**Elemental crystals: maximum zone-centre phonon frequency without LO shift and density**

The following table contains calculated maximum zone-centre phonon frequency without LO shift and density for 19 elemental crystals. The calculations used GFN1-xTB as implemented in tblite.

```
crystal,structure,"max. phonon at Γ, no LO shift (cm⁻¹)",density (g/cm³)
Ir,hcp,108,20.721
Ge,diamond,228,4.947
Ge,P4_32_12,216,5.391
Pd,P6_3/mmc,188,11.128
C,Cmcm,1379,3.312
Ru,P6_3/mmc,180,11.902
Pd,hcp,181,11.134
C,Fmmm,1502,2.321
Ti,hcp,307,4.344
Ru,hcp,200,11.941
Ge,C2/m,246,4.794
Sn,P6_3/mmc,221,5.720
Sn,Cmcm,240,5.300
Rh,P6_3/mmc,191,11.933
C,R-3,1284,3.684
C,R-3m,1502,2.318
Ti,P6/mmm,279,4.371
C,Ia-3,1352,3.695
C,diamond,1320,3.583
```

The table shows a tendency for the maximum zone-centre phonon frequency without LO shift and the density to vary in opposite directions. Although Ru (hcp) has a higher maximum zone-centre phonon frequency without LO shift than Pd (hcp) (200 cm⁻¹ and 181 cm⁻¹), its density of 11.941 g/cm³ is higher than the 11.134 g/cm³ of Pd (hcp). The mean maximum zone-centre phonon frequency without LO shift is 1390 cm⁻¹ for the 6 crystals that contain carbon and 214 cm⁻¹ for the rest.